Using PET-OMat-S as implemented in UPET 0.3.1, the formation energy, volume per atom and density were calculated for 10 crystals of three elements. The results are shown below.

| crystal | structure | formation energy (eV/atom) | volume per atom (Å³) | density (g/cm³) |
|---|---|---|---|---|
| ZrWN2 | P4/mmm | −0.795 | 11.153 | 11.3 |
| Ru3Mo3P2 | Pm | −0.151 | 14.461 | 9.4 |
| Co6AgIr | P-3m1 | 0.156 | 12.259 | 11.1 |
| CuBiS2 | Pnma | −0.285 | 22.371 | 6.2 |
| LuSbAs | C2 | −0.726 | 24.082 | 8.5 |
| ZnCo3C | Pm-3m | −0.045 | 10.392 | 8.1 |
| HfSi2Ge3 | P3m1 | 0.224 | 24.057 | 5.2 |
| ZrNbGe2 | Immm | −0.411 | 18.254 | 7.5 |
| Ga3Sb2As | P3m1 | −0.179 | 27.954 | 5.2 |
| LaCo2P2 | I4/mmm | −1.017 | 15.949 | 6.6 |

In this set, no crystal has a volume per atom above that of Ga3Sb2As (27.954 Å³), and none has one below that of ZnCo3C (10.392 Å³). On the whole, the density decreases as the volume per atom increases.

Not every pair follows this. Although LuSbAs has a larger volume per atom than LaCo2P2 (24.082 Å³ against 15.949 Å³), its density is higher (8.5 g/cm³ against 6.6 g/cm³). Why is LuSbAs denser than LaCo2P2 when its atoms take up more room? Its atoms are heavier on average, 123.88 u against 63.74 u, and that accounts for the difference. Another exception is found when we compare Ru3Mo3P2 with ZnCo3C. The volume per atom of Ru3Mo3P2 is larger, 14.461 Å³ against 10.392 Å³, but its density is higher: 9.4 g/cm³ for Ru3Mo3P2 and 8.1 g/cm³ for ZnCo3C. For Ru3Mo3P2, the larger volume per atom would by itself lower the density. Its atoms, however, are heavier on average than those of ZnCo3C (81.63 u against 50.84 u), and this is why Ru3Mo3P2 ends up the denser of the two. The 3 crystals that contain cobalt have a mean volume per atom of 12.867 Å³. The others have a mean of 20.333 Å³.